Calculations with MACE-MPA-0 in MACE 0.3.16 provide the mean nearest-neighbour distance and maximum zone-centre phonon frequency without LO shift of the 7 crystals that contain molybdenum gathered in the table below.

| crystal | structure | mean nearest-neighbour distance (Å) | max. phonon at Γ, no LO shift (cm⁻¹) |
|---|---|---|---|
| W3Mo4 | C2/m | 2.7362 | 236 |
| NbWMo3 | Fmm2 | 2.7242 | 238 |
| TiMoSi | half-Heusler | 2.5611 | 253 |
| VCo2MoP4 | P-6m2 | 2.2815 | 354 |
| MoSnBr2N2 | P-6m2 | 2.3425 | 570 |
| Ba2ZnMoO6 | Fm-3m | 2.1685 | 735 |
| TiMoH | Cm | 1.8534 | 1472 |

Comparing the maximum zone-centre phonon frequency without LO shift with the mean nearest-neighbour distance, one finds that a higher maximum zone-centre phonon frequency without LO shift goes with a smaller mean nearest-neighbour distance in most of the table. Compare MoSnBr2N2 and VCo2MoP4. Although the maximum zone-centre phonon frequency without LO shift of MoSnBr2N2 is higher (570 cm⁻¹ against 354 cm⁻¹), its mean nearest-neighbour distance (2.3425 Å) is larger than the 2.2815 Å of VCo2MoP4. Among these crystals the maximum zone-centre phonon frequency without LO shift is highest for TiMoH, at 1472 cm⁻¹, and lowest for W3Mo4, at 236 cm⁻¹.